## Results for crystals that contain oxygen: elastic constant C11, band gap and elastic constant C44

Using CP2K at the PBE+D3(BJ) level, I obtained the elastic constant C11, band gap and elastic constant C44 of 7 crystals that contain oxygen, as listed below.

```
crystal         structure  C11 (GPa)  band gap (eV)  C44 (GPa)
Ca3PbO              Pm-3m      110.3          0.000         52
Bi2TeO2            I4/mmm      143.3          0.000         34
KBiO3    cubic perovskite      224.7          0.000         48
ZnO           zinc blende      159.8          0.651         60
SrSnO3   cubic perovskite      267.1          0.721         85
Bi2SO2             I4/mmm      169.7          0.741          4
Mg3ZnO4             Pm-3m      293.7          2.154        130
```

In most cases, the crystal with the larger band gap also has the higher elastic constant C11. One counterexample is ZnO compared with KBiO3. Its band gap is larger (0.651 eV versus 0.000 eV), while its elastic constant C11 is lower (159.8 GPa versus 224.7 GPa).